Below you will find 9 crystals of space group Pmm2 with their Debye temperature, effective hole mass, longitudinal speed of sound and Poisson's ratio, all of them computed with PBE in VASP.

| crystal | elastic Debye temperature (K) | hole mass (mₑ) | longitudinal speed of sound (km/s) | Poisson's ratio |
|---|---|---|---|---|
| MgHgTeSe | 164 | 0.134 | 3.2 | 0.3412 |
| Cd4Te2SeS | 173 | 0.139 | 3.4 | 0.3445 |
| Zn3CdTe2SeS | 227 | 0.189 | 3.9 | 0.3049 |
| Al3InSb4 | 254 | 0.119 | 4.3 | 0.2606 |
| Ba2Li2AsP | 265 | 0.175 | 4.1 | 0.2308 |
| Al3InSb2P2 | 320 | 0.171 | 5.1 | 0.2642 |
| AlInAsP | 329 | 0.166 | 5.2 | 0.2690 |
| Al4SbAs2P | 376 | 0.354 | 5.7 | 0.2548 |
| Al5GaAs3P3 | 431 | 0.261 | 6.4 | 0.2524 |

Al4SbAs2P has the largest effective hole mass in the table, 0.354 mₑ, and Al3InSb4 the smallest, 0.119 mₑ. Looking down the columns, the crystals with the higher Debye temperature usually also have the larger effective hole mass. Compare AlInAsP and Zn3CdTe2SeS: the Debye temperature is higher for AlInAsP (329 K, against 227 K), but the effective hole mass is smaller (0.166 mₑ, against 0.189 mₑ). For the 4 crystals that contain arsenic, the average effective hole mass is 0.239 mₑ. For all the others it is 0.150 mₑ. Keep in mind that these calculations say nothing about whether each crystal can actually be made. Some of them are known only on paper.